Net spin moment per atom, density of states near the Fermi level and mean nearest-neighbour distance for a set of films with (001) faces

The table lists the net spin moment per atom, density of states near the Fermi level and mean nearest-neighbour distance of 12 films with (001) faces, all calculated with PBEsol in the unnamed code.

\begin{tabular}{lrrrrr}
\hline
crystal & crystal structure & film & net moment per atom (μB) & DOS within 0.2 eV of the Fermi level (states/eV per atom) & mean nearest-neighbour distance (Å) \\
\hline
FeCo(001) & Imma & 4.0 Å & 2.239 & 0.79 & 2.3383 \\
Mn2Fe3(001) & C2/m & 8.8 Å & 2.052 & 1.15 & 2.3912 \\
FeCo2Ru(001) & – & 8 Å, Ru at the surface & 1.838 & 1.08 & 2.3865 \\
Co3Ni(001) & – & 14 Å, Ni at the surface & 1.383 & 1.21 & 2.4161 \\
Co6Ru(001) & C2/m & 16.4 Å & 1.242 & 1.47 & 2.4171 \\
Co3Ni2Pt(001) & I4\_1/amd & 15.8 Å & 1.174 & 1.22 & 2.4621 \\
MnSe2(001) & – & 9 Å, Se at the surface & 0.740 & 0.62 & 2.3631 \\
CoPtRh2(001) & – & 8 Å, Pt at the surface & 0.706 & 1.33 & 2.5124 \\
MnSi(001) & P2\_13 & 11.2 Å & 0.705 & 0.59 & 2.2994 \\
CoNiRu(001) & P2\_1/m & 12.3 Å & 0.590 & 1.64 & 2.4715 \\
Ti2CrN3(001) & Immm & 4.4 Å & 0.372 & 0.69 & 2.0236 \\
Fe2MoB4(001) & Immm & 18.7 Å & 0.278 & 0.51 & 1.9322 \\
\hline
\end{tabular}

The largest mean nearest-neighbour distance in the table, 2.5124 Å, was found for CoPtRh2(001). The smallest, 1.9322 Å, was found for Fe2MoB4(001). The mean nearest-neighbour distance tended to follow the density of states near the Fermi level. Crystals whose density of states near the Fermi level was higher generally showed a larger mean nearest-neighbour distance. FeCo(001) and MnSe2(001) went against this. With a density of states near the Fermi level of 0.79 states/eV per atom, FeCo(001) exceeded MnSe2(001), at 0.62 states/eV per atom, yet the mean nearest-neighbour distance of FeCo(001) was 2.3383 Å and thus smaller than the 2.3631 Å of MnSe2(001).